# Calculated change in volume per atom and distance to the site's neighbours of point defects in crystals that contain aluminium

This table collects the change in volume per atom and distance to the site's neighbours of 11 point defects in crystals that contain aluminium. Each value was calculated in MACE 0.3.16 with MACE-MPA-0.

```json
[
  {"crystal": "Nb3Al", "crystal structure": "Pm-3n", "defect": "25% Mg", "change in volume (%)": 1.6, "mean distance to neighbours (Å)": 2.99},
  {"crystal": "KAlSb4", "crystal structure": "Pnma", "defect": "6.25% Te", "change in volume (%)": -0.1, "mean distance to neighbours (Å)": 2.88},
  {"crystal": "AlP", "crystal structure": "NiAs type", "defect": "Te-doped, −0.5% biaxial strain in the (0001) plane, cell of 72 atoms", "change in volume (%)": 0.6, "mean distance to neighbours (Å)": 2.74},
  {"crystal": "CrAl5", "crystal structure": "P6_322", "defect": "Fe-doped, cell of 36 atoms", "change in volume (%)": -0.7, "mean distance to neighbours (Å)": 2.73},
  {"crystal": "AlPd", "crystal structure": "CsCl type", "defect": "Ni-doped, cell of 32 atoms", "change in volume (%)": -0.9, "mean distance to neighbours (Å)": 2.59},
  {"crystal": "AlAs", "crystal structure": "wurtzite", "defect": "25% Ge", "change in volume (%)": 0.4, "mean distance to neighbours (Å)": 2.51},
  {"crystal": "AlGaPN", "crystal structure": "Pmm2", "defect": "12.5% O", "change in volume (%)": -2.0, "mean distance to neighbours (Å)": 2.27},
  {"crystal": "Al3BN4", "crystal structure": "P-43m", "defect": "Hg-doped, cell of 32 atoms", "change in volume (%)": 5.6, "mean distance to neighbours (Å)": 2.27},
  {"crystal": "ScAl4InN6", "crystal structure": "Cm", "defect": "Cd-doped, cell of 36 atoms", "change in volume (%)": 2.6, "mean distance to neighbours (Å)": 2.21},
  {"crystal": "Al3InC3", "crystal structure": "P-6m2", "defect": "4.76% N", "change in volume (%)": -0.6, "mean distance to neighbours (Å)": 2.06},
  {"crystal": "AlN", "crystal structure": "rock salt", "defect": "12.5% C", "change in volume (%)": 3.6, "mean distance to neighbours (Å)": 2.02}
]
```

Among these crystals, Nb3Al with 25% Mg has the largest distance to the site's neighbours, at 2.99 Å, and AlN with 12.5% C the smallest, at 2.02 Å. Within this set, the change in volume per atom does not follow the distance to the site's neighbours in any clear way. The mean distance to the site's neighbours is 2.19 Å among the 4 crystals that contain nitrogen and 2.64 Å among the others.